### Maximum shift of a host atom and defect formation energy across point defects in crystals that contain silver

The table covers 14 point defects in crystals that contain silver. Each row gives the maximum shift of a host atom and defect formation energy as calculated with PET-MAD-S 1.6 in UPET 0.3.1.

\begin{tabular}{lrrrr}
\hline
crystal & crystal structure & defect & max. shift of a host atom (Å) & defect formation energy (eV) \\
\hline
Ta3Ag & Pm-3n & Ag vacancy, cell of 31 atoms & 0.0 & 2.34 \\
LaAgSb2 & P4/nmm & B interstitial, cell of 33 atoms & 0.1 & 2.76 \\
ZnAg6Sn & Pmm2 & Sn-on-Zn antisite, cell of 32 atoms & 0.1 & 0.16 \\
In2Ag9Au & P4/mmm & In vacancy, cell of 23 atoms & 0.1 & 1.07 \\
Mg2ZnAg & Heusler & Mg-on-Zn antisite, cell of 32 atoms & 0.1 & 0.23 \\
MgAg3 & I4/mmm & Mg-on-Ag antisite (site 1 of 2), cell of 32 atoms & 0.1 & 0.45 \\
Al5Cu4Ag & C2/m & Cu vacancy (12-fold site), cell of 29 atoms & 0.2 & 0.81 \\
Ag3Au3Sn2 & P-6m2 & Ag-on-Sn antisite (site 2 of 2), cell of 24 atoms & 0.4 & -0.12 \\
InAgTeSe & I2\_12\_12\_1 & In vacancy, cell of 31 atoms & 0.6 & 3.06 \\
SrAgAs & P6\_3/mmc & F interstitial, cell of 25 atoms & 0.7 & -3.90 \\
K2Ag2TeSe & P4mm & Ag interstitial, cell of 25 atoms & 0.9 & 1.07 \\
CaAg4Bi2 & R-3m & Bi interstitial, cell of 29 atoms & 1.8 & 1.81 \\
GaAgSbCl & R3m & Ag interstitial, cell of 29 atoms & 1.9 & 0.84 \\
AgSnBi & R-3m & Ag interstitial, cell of 25 atoms & 2.1 & 0.26 \\
\hline
\end{tabular}

For this set, knowing the defect formation energy tells you little about the maximum shift of a host atom. The extremes of the maximum shift of a host atom are the Ag interstitial in AgSnBi at 2.1 Å and the Ag vacancy in Ta3Ag at 0.0 Å.

These are neutral defects, and the energies assume exchange of atoms with the pure elements.